### Computed minimum direct gaps for crystals of space group P-1

Here are the calculated minimum direct gaps of 7 crystals of space group P-1. Method: PBE0@PBE, run in GPAW. All crystal structures had been relaxed with PBE before these calculations. Unlike the other columns, the mean atomic mass follows directly from the formula.

| crystal | minimum direct gap (eV) | mean atomic mass (u) |
|---|---|---|
| Bi3AsO7 | 4.12 | 74.0 |
| Li3AlMo2As2O14 | 5.46 | 27.9 |
| Y5Al3O12 | 7.78 | 35.9 |
| Mg2B2O5 | 7.81 | 16.7 |
| RuP4 | 2.76 | 45.0 |
| Mg2Al2O5 | 5.82 | 20.3 |
| Na4SnO4 | 4.39 | 30.5 |

- The largest minimum direct gap is found for Mg2B2O5 (7.81 eV), the smallest minimum direct gap for RuP4 (2.76 eV).
- Crystals with a larger minimum direct gap mostly have a lower mean atomic mass.
- Y5Al3O12 is an exception. Its minimum direct gap is larger than that of Li3AlMo2As2O14 (7.78 eV against 5.46 eV), but its mean atomic mass is higher (35.9 u against 27.9 u).
- The mean minimum direct gap is 6.35 eV for the 3 crystals that contain aluminium and 4.77 eV for the rest.